### Films with (001) faces and their calculated minimum direct gap and electron affinity

The table below lists 8 films with (001) faces with their minimum direct gap and electron affinity. All of these values come from vdW-DF-cx calculations run in SIESTA 5.4.2. The crystal structures were relaxed beforehand with PBEsol, and these calculations start from those structures.

| crystal | crystal structure | film | minimum direct gap (eV) | electron affinity (eV) |
|---|---|---|---|---|
| Al4GeO8(001) | C2/m | 7.6 Å | 1.73 | 5.0 |
| RhAsTe(001) | P2_13 | 6.2 Å | 0.38 | 4.5 |
| HfO2(001) | Pbca | 10.1 Å | 3.40 | 3.8 |
| ZrGeO4(001) | I4_1/a | 7.9 Å | 3.87 | 3.5 |
| ZrTiO4(001) | P2_1 | 5.1 Å | 2.86 | 1.7 |
| La2O3(001) | P-3m1 | 18.1 Å | 3.99 | 1.5 |
| Ba2ZrO4(001) | I4/mmm | 20.2 Å | 3.08 | 0.4 |
| RbCl(001) | rock salt | 6.5 Å | 5.46 | 0.4 |

In general, a larger electron affinity comes with a smaller minimum direct gap in this table, with some exceptions. Not every pair fits. For HfO2(001) the electron affinity is 3.8 eV and for ZrTiO4(001) it is 1.7 eV, so HfO2(001) is ahead there. Its minimum direct gap, however, is larger: 3.40 eV for HfO2(001), 2.86 eV for ZrTiO4(001).